This table records the longitudinal speed of sound and volume per atom calculated for 17 crystals of three elements. UPET 0.3.1 was used with PET-OMat-S throughout.

\begin{tabular}{lrr}
\hline
crystal & longitudinal speed of sound (km/s) & volume per atom (Å³) \\
\hline
CdSnAs2 (P-4m2) & 3.568 & 29.57 \\
CuPdSn8 (C222) & 3.000 & 24.97 \\
TaNbSb2 (Imm2) & 4.604 & 21.55 \\
Nb6SiPb (Pm-3) & 4.983 & 18.19 \\
Ti3TaAl8 (Imm2) & 6.693 & 15.99 \\
TiFePd (Imma) & 5.434 & 14.83 \\
Cu2PtW (P4/mmm) & 4.073 & 14.11 \\
Hf4GaN3 (P6\_3/mmc) & 5.253 & 13.63 \\
Al8Co3Ru5 (Pmmm) & 6.631 & 12.90 \\
Ni7PtSi8 (Cm) & 6.030 & 12.56 \\
V2SiN (P4/mmm) & 7.372 & 11.85 \\
Mn2Ni9Pt (P4/mmm) & 5.478 & 11.56 \\
Ta2NbC3 (I4/mmm) & 6.688 & 11.30 \\
Fe3Co3Ni2 (P2/m) & 5.443 & 11.16 \\
FeCoNi2 (P-3m1) & 5.702 & 10.99 \\
TiTaC2 (P4/mmm) & 7.370 & 10.75 \\
Mn2FeCo (Pmm2) & 6.285 & 10.40 \\
\hline
\end{tabular}

No crystal in the table had a volume per atom above that of CdSnAs2, which was 29.57 Å³, or below that of Mn2FeCo, which was 10.40 Å³. In most cases, a higher longitudinal speed of sound went with a smaller volume per atom. The tendency did not hold for Ti3TaAl8 and Fe3Co3Ni2. Ti3TaAl8 had a longitudinal speed of sound of 6.693 km/s and a volume per atom of 15.99 Å³, while Fe3Co3Ni2 had 5.443 km/s and 11.16 Å³, so the higher longitudinal speed of sound came with the larger volume per atom. The 4 crystals that contain cobalt had a mean volume per atom of 11.36 Å³, the others one of 16.22 Å³.